What the table holds is the defect formation energy, gap between filled and empty levels and maximum shift of a host atom of 14 sulfur vacancies, and every value comes from a PBE calculation run in GPAW.

```
crystal     crystal structure                                                                               defect  defect formation energy (eV)  gap between filled and empty levels (eV)  max. shift of a host atom (Å)
WSeS                        –                                                   S vacancy, sheet, cell of 35 atoms                           3.1                                       1.2                          0.096
AlGaS3                   C2/m                                  S vacancy (next to 1 Al and 2 Ga), cell of 29 atoms                           1.6                                       1.2                          0.522
MoS2                        –                                                   S vacancy, sheet, cell of 35 atoms                           1.3                                       1.1                          0.080
Sn2SeS3                  Ima2                                            S vacancy (site 2 of 2), cell of 23 atoms                           1.3                                       0.4                          0.434
ZnS                    P6_3mc  S vacancy (site 2 of 2), +2.4% biaxial strain in the (0001) plane, cell of 31 atoms                           3.6                                       1.6                          0.663
Cd3SeS2                  P3m1                                            S vacancy (site 4 of 4), cell of 35 atoms                           2.7                                       0.9                          0.768
Li2Be2GeS                P4mm                                                          S vacancy, cell of 23 atoms                           3.1                                       0.0                          0.093
Be2Cd2TeS3               P3m1                                           S vacancy (next to 1 Be), cell of 31 atoms                           1.9                                       0.0                          0.907
La2SO2                  P-3m1                                                          S vacancy, cell of 29 atoms                           4.8                                       0.3                          0.021
CdPb2SeS2                P3m1                                  S vacancy (next to 3 Cd and 3 Pb), cell of 23 atoms                           2.2                                       0.2                          0.195
TiSn3TeS7                 R3m                                            S vacancy (site 3 of 3), cell of 23 atoms                           1.1                                       0.0                          0.207
Al4SiGeS10             Pmn2_1                                            S vacancy (site 5 of 8), cell of 31 atoms                           2.9                                       1.6                          0.495
Cd2HgS3                  P3m1   S vacancy (next to 4 Cd), −1% biaxial strain in the (0001) plane, cell of 23 atoms                           2.8                                       0.7                          0.688
Ga2SeS                      –                                                   S vacancy, sheet, cell of 35 atoms                           3.0                                       0.8                          0.222
```

Knowing the maximum shift of a host atom of one of these crystals wouldn't let us guess its defect formation energy with any confidence. On average, the 4 crystals that contain cadmium come to a maximum shift of a host atom of 0.639 Å, while the remaining crystals average 0.283 Å. If we look down the maximum shift of a host atom column, the S vacancy in Be2Cd2TeS3 has the largest maximum shift of a host atom, 0.907 Å, while the S vacancy in La2SO2 has the smallest maximum shift of a host atom, 0.021 Å.